The table below lists the mean nearest-neighbour distance and formation energy of 8 crystals that contain tellurium, all calculated with PET-OMat-S in UPET 0.3.1.

| crystal | structure | mean nearest-neighbour distance (Å) | formation energy (eV/atom) |
|---|---|---|---|
| CdHg7Te2S6 | P3m1 | 2.62 | -0.1697 |
| ScCoTe | half-Heusler | 2.62 | -0.7902 |
| Hg3TeS2 | I-4m2 | 2.66 | -0.1157 |
| MnZn5Te6 | P3m1 | 2.69 | -0.4106 |
| Cd3Te2Se | C222 | 2.81 | -0.4063 |
| MgCd3Te4 | R3m | 2.85 | -0.5665 |
| Ag2Te | P2_1/c | 2.88 | -0.0642 |
| HgPb5TeSe5 | P3m1 | 3.00 | -0.3687 |

At the upper end of the range of formation energy lies Ag2Te with -0.0642 eV/atom, and at the lower end ScCoTe with -0.7902 eV/atom. Here the formation energy and the mean nearest-neighbour distance appear to be largely unrelated. The 3 crystals that contain mercury have a mean formation energy of -0.2180 eV/atom, compared with -0.4476 eV/atom for the rest.